### Computed lattice parameter a and maximum zone-centre phonon frequency without LO shift for crystals with the cubic Laves structure

Using SevenNet at the SevenNet-l3i5 level, I obtained the lattice parameter a and maximum zone-centre phonon frequency without LO shift of 12 crystals with the cubic Laves structure, as listed below.

```
crystal   a (Å)  max. phonon at Γ, no LO shift (cm⁻¹)
Li2Lu    8.1022                                   511
ScAl2    7.5841                                   429
Li2La    8.5711                                   378
HfFe2    6.9877                                   355
ScFe2    6.9702                                   341
MgCu2    7.0264                                   317
ScNi2    6.8981                                   306
HfNb2    7.8099                                   282
HfW2     7.6265                                   245
NaPt2    7.5909                                   226
ScAu2    7.7893                                   208
NaAu2    7.9620                                   186
```

The maximum zone-centre phonon frequency without LO shift ranges from 186 cm⁻¹ for NaAu2 up to 511 cm⁻¹ for Li2Lu. Knowing the lattice parameter a of a crystal in this table tells me little about its maximum zone-centre phonon frequency without LO shift. For ScAl2 the lattice parameter a is 7.5841 Å, for HfW2 it is 7.6265 Å, nearly the same value. The maximum zone-centre phonon frequency without LO shift, in contrast, is 429 cm⁻¹ for ScAl2 and 245 cm⁻¹ for HfW2.